### Table of work function and density of states near the Fermi level for films that contain niobium

For 8 films that contain niobium we calculated work function and density of states near the Fermi level with LDA, using SIESTA 5.4.2, and collected the results in the table. Before these calculations, the structures were relaxed with PBEsol.

```
crystal         crystal structure   film  work function (eV)  DOS within 0.2 eV of the Fermi level (states/eV per atom)
Hf2NbN3(001)                 Cmcm  8.9 Å                 2.6                                                      0.375
ZrHfNbN3(010)                Imm2  8.9 Å                 2.6                                                      0.398
TiNbN2(001)              I4_1/amd  8.6 Å                 3.1                                                      0.499
Ti2NbN3(110)               I4/mmm  8.6 Å                 3.1                                                      0.473
NbH(001)                   I4/mmm  9.8 Å                 3.5                                                      0.952
TaNbVC3(010)                 Imm2  8.7 Å                 4.0                                                      0.453
NbMnP(010)                   Pnma  5.4 Å                 4.2                                                      1.052
Ta5NbN6(10-10)              P-62m  4.5 Å                 4.6                                                      0.930
```

Crystals with a larger work function mostly have a higher density of states near the Fermi level as well. An exception appears with TaNbVC3(010) (work function 4.0 eV, density of states near the Fermi level 0.453 states/eV per atom) and TiNbN2(001) (work function 3.1 eV, density of states near the Fermi level 0.499 states/eV per atom): the crystal with the larger work function, TaNbVC3(010), has the lower density of states near the Fermi level. Of the crystals in the table, 5 contain nitrogen. Their mean density of states near the Fermi level is 0.535 states/eV per atom, and that of the others is 0.819 states/eV per atom. For the density of states near the Fermi level, the two ends of the table are Hf2NbN3(001) at 0.375 states/eV per atom and NbMnP(010) at 1.052 states/eV per atom.